Each row gives one of 7 silicon vacancies. The columns hold the outward shift of the neighbours, defect formation energy and maximum shift of a host atom, as calculated with PBEsol in VASP.

```json
[
  {"crystal": "TiSiC2", "crystal structure": "P6_3mc", "defect": "Si vacancy, cell of 31 atoms", "mean outward shift of neighbours (Å)": 0.621, "defect formation energy (eV)": 5.1, "max. shift of a host atom (Å)": 1.86},
  {"crystal": "NbWSi4", "crystal structure": "Cmmm", "defect": "Si vacancy (next to 3 Nb, 5 Si and 2 W), cell of 35 atoms", "mean outward shift of neighbours (Å)": 0.009, "defect formation energy (eV)": 3.4, "max. shift of a host atom (Å)": 0.08},
  {"crystal": "Si", "crystal structure": "R-3", "defect": "Si vacancy (site 2 of 2), cell of 31 atoms", "mean outward shift of neighbours (Å)": 0.048, "defect formation energy (eV)": 2.4, "max. shift of a host atom (Å)": 0.71},
  {"crystal": "Pt2Si", "crystal structure": "Fmmm", "defect": "Si vacancy, +1.2% biaxial strain in the (110) plane, cell of 23 atoms", "mean outward shift of neighbours (Å)": -0.035, "defect formation energy (eV)": 1.0, "max. shift of a host atom (Å)": 0.04},
  {"crystal": "HfTi3Si4", "crystal structure": "Pm", "defect": "Si vacancy (site 1 of 4), cell of 31 atoms", "mean outward shift of neighbours (Å)": -0.025, "defect formation energy (eV)": 3.0, "max. shift of a host atom (Å)": 0.10},
  {"crystal": "Si4C", "crystal structure": "R3m", "defect": "Si vacancy (site 1 of 8), cell of 29 atoms", "mean outward shift of neighbours (Å)": -0.481, "defect formation energy (eV)": 0.2, "max. shift of a host atom (Å)": 0.52},
  {"crystal": "Si7SnC8", "crystal structure": "Cm", "defect": "Si vacancy (site 2 of 7), cell of 31 atoms", "mean outward shift of neighbours (Å)": 0.448, "defect formation energy (eV)": 7.4, "max. shift of a host atom (Å)": 0.77}
]
```

The maximum shift of a host atom ranges from 0.04 Å for the Si vacancy in Pt2Si to 1.86 Å for the Si vacancy in TiSiC2. The maximum shift of a host atom and the outward shift of the neighbours tend to rise together. Some crystals do not follow this. The Si vacancy in Si4C has a larger maximum shift of a host atom than the Si vacancy in NbWSi4, at 0.52 Å against 0.08 Å. Yet its outward shift of the neighbours is smaller, at -0.481 Å against 0.009 Å. The 3 crystals that contain carbon have a mean maximum shift of a host atom of 1.05 Å. The others have a mean of 0.23 Å.